Listed in the table are the density and volume per atom of 7 crystals that contain silicon, computed with r2SCAN using the unnamed code. The mean atomic mass in the table is not a calculated result. It follows directly from the chemical formula.

```
crystal               mean atomic mass (u)  density (g/cm³)  volume per atom (Å³)
Hf3TaSiGe (C2)                         136             12.5                  18.1
HfTa3Si2 (Fmm2)                        130             13.0                  16.5
LaRhSi (P2_13)                          90              6.9                  21.8
NiPt3Si4Ge4 (P4/mmm)                    87              8.9                  16.3
Si5Ge5Sn2 (P3m1)                        62              4.4                  23.5
Zn2SiO4 (spinel)                        32              5.5                   9.6
Si11C (P3m1)                            27              2.4                  18.6
```

A higher mean atomic mass and a higher density tend to go together in these crystals, even if not every crystal fits the pattern. One exception is worth pointing out: Hf3TaSiGe has a higher mean atomic mass than HfTa3Si2 (136 u against 130 u), but its density is lower, 12.5 g/cm³ compared with 13.0 g/cm³. At first sight it may seem odd that Hf3TaSiGe is less dense than HfTa3Si2 even though its atoms are heavier. The explanation is that they take up more room, 18.1 Å³ per atom against 16.5 Å³, and density is the mean atomic mass divided by the volume per atom. The density is highest for HfTa3Si2 (13.0 g/cm³) and lowest for Si11C (2.4 g/cm³).